The following table contains calculated maximum lasting d-shell moment and maximum instantaneous d-shell moment for 12 crystals that contain oxygen. The calculations used PBEsol+DMFT as implemented in w2dynamics. Before these calculations, the structures had been relaxed with r2SCAN. DMFT describes the paramagnet at 600 K. The mean atomic mass is not a result of the calculations. It follows from the chemical formula.

| crystal | structure | mean atomic mass (u) | max. lasting moment of a d shell (μB) | max. instantaneous moment of a d shell (μB) |
|---|---|---|---|---|
| Ca2Ni2O5 | P4/mmm | 30.8 | 0.511 | 1.3 |
| NiCuO2 | R-3m | 38.6 | 1.400 | 1.7 |
| NiCu3O4 | Fmmm | 39.2 | 1.788 | 1.8 |
| Ca3HfMoO7 | I4mm | 42.2 | 1.000 | 1.9 |
| NbRuO4 | Pmn2_1 | 43.0 | 0.347 | 1.4 |
| Cu4O3 | I4_1/amd | 43.2 | 0.840 | 0.9 |
| Y5Mo2O12 | C2/m | 43.6 | 0.335 | 1.6 |
| BiFeO3 | R3c | 62.6 | 4.685 | 4.7 |
| NiBiO3 | Imma | 63.1 | 0.643 | 1.4 |
| Ba2Fe2Se2Cl2O | I4/mmm | 70.1 | 3.851 | 3.9 |
| TiTaPb2O6 | P4/mmm | 73.9 | 0.269 | 1.3 |
| CrWSbO | P4/nmm | 93.4 | 3.623 | 3.7 |

The maximum lasting d-shell moment ranges from 0.269 μB for TiTaPb2O6 to 4.685 μB for BiFeO3. Crystals with a larger maximum instantaneous d-shell moment generally have a larger maximum lasting d-shell moment as well. Y5Mo2O12 departs from this tendency: its maximum instantaneous d-shell moment is larger than that of Cu4O3 (1.6 μB against 0.9 μB), yet its maximum lasting d-shell moment is smaller (0.335 μB against 0.840 μB).